Calculated density and volume per atom of crystals that contain hafnium

In this exercise we work with 8 crystals that contain hafnium, whose density and volume per atom were computed at the rev-vdW-DF2 level in VASP 6.6.1. Unlike the other columns, the mean atomic mass comes from the chemical formula, not from the calculations.

\begin{tabular}{lrrrr}
\hline
crystal & structure & density (g/cm³) & volume per atom (Å³) & mean atomic mass (u) \\
\hline
HfSnPbC & P3m1 & 9.325 & 22.99 & 129.10 \\
Hf2NbTe6 & P-31c & 7.918 & 28.32 & 135.05 \\
ZrHfTe2S2 & P2/m & 6.194 & 26.32 & 98.17 \\
MgHfO3 & P4mm & 6.098 & 13.66 & 50.16 \\
HfTiSe3S & P3m1 & 6.089 & 22.51 & 82.56 \\
HfSn3Se5S3 & P3m1 & 5.726 & 24.79 & 85.47 \\
HfTiSe2S2 & P3m1 & 5.681 & 21.85 & 74.74 \\
Zr2HfS6 & P-31m & 4.590 & 22.24 & 61.48 \\
\hline
\end{tabular}

Density and mean atomic mass tend to move together here, a higher density mostly coming with a higher mean atomic mass. Compare MgHfO3 with HfSn3Se5S3. With 6.098 g/cm³ against 5.726 g/cm³, MgHfO3 has the higher density, and still its mean atomic mass is lower: 50.16 u against 85.47 u. Comparing HfSn3Se5S3 with MgHfO3, we see that HfSn3Se5S3 has the heavier atoms and yet the lower density. This follows from the room they take up, 24.79 Å³ per atom against 13.66 Å³, because density is mean atomic mass over volume per atom. The 5 crystals that contain sulfur have a mean density of 5.656 g/cm³. The others average 7.780 g/cm³. At the top of the range stands HfSnPbC, with a density of 9.325 g/cm³. At the bottom stands Zr2HfS6, with 4.590 g/cm³. Both ZrHfTe2S2 and MgHfO3 have close values of density (6.194 g/cm³ and 6.098 g/cm³), yet ZrHfTe2S2 has a mean atomic mass of 98.17 u and MgHfO3 one of 50.16 u.